For 6 germanium-doped crystals that contain selenium I calculated the gap between filled and empty levels and maximum atomic spin moment with r2SCAN in VASP 6.6.1. The results are in the table that follows.

| crystal | crystal structure | defect | gap between filled and empty levels (eV) | max. spin moment of an atom (μB) |
|---|---|---|---|---|
| Ga2CdSe4 | I-4 | Ge-doped, cell of 35 atoms | 0.21 | 0.16 |
| ZnAlGaSe4 | I-4 | Ge-doped, cell of 35 atoms | 0.39 | 0.16 |
| MgAlInSe4 | I-4 | Ge-doped, cell of 56 atoms | 0.34 | 0.17 |
| LaGaSe2O | Pca2_1 | Ge-doped, cell of 40 atoms | 0.36 | 0.18 |
| Na3AsSe3 | R3c | Ge-doped, cell of 28 atoms | 0.68 | 0.22 |
| MgSe | rock salt | Ge-doped, cell of 54 atoms | 0.00 | 0.57 |

Within this table, the maximum atomic spin moment does not follow the gap between filled and empty levels in either direction. Of all entries, Ge-doped Na3AsSe3 shows the largest gap between filled and empty levels (0.68 eV), while Ge-doped MgSe shows the smallest gap between filled and empty levels (0.00 eV).